PBEsol calculations with Quantum ESPRESSO were performed for 6 sheets that contain selenium, and the resulting band gap, ionisation energy and electron affinity are given in the table. The crystal structures were not relaxed in these calculations but taken from a prior relaxation with PBE+D3(BJ).

| crystal | form | band gap (eV) | ionisation energy (eV) | electron affinity (eV) |
|---|---|---|---|---|
| WSe2 | 2 layers | 1.2 | 5.0 | 3.7 |
| MoSe2 | turned 180°, Se over Mo | 1.1 | 5.1 | 4.0 |
| PtSe2 | 2 layers | 0.2 | 4.8 | 4.6 |
| PtSnSe4 | single layer | 0.8 | 5.4 | 4.7 |
| As2Se3 | 3 layers | 0.4 | 5.1 | 4.8 |
| ZrHf3Se4S4 | 2 layers | 0.6 | 5.7 | 5.2 |

With 5.2 eV, the electron affinity of ZrHf3Se4S4 is the largest in the set. The smallest electron affinity, 3.7 eV, is calculated for WSe2. Crystals with a larger electron affinity tend to show a higher ionisation energy as well. One counterexample is found in PtSe2, whose electron affinity is larger than that of WSe2 (4.6 eV against 3.7 eV) while its ionisation energy is lower (4.8 eV against 5.0 eV).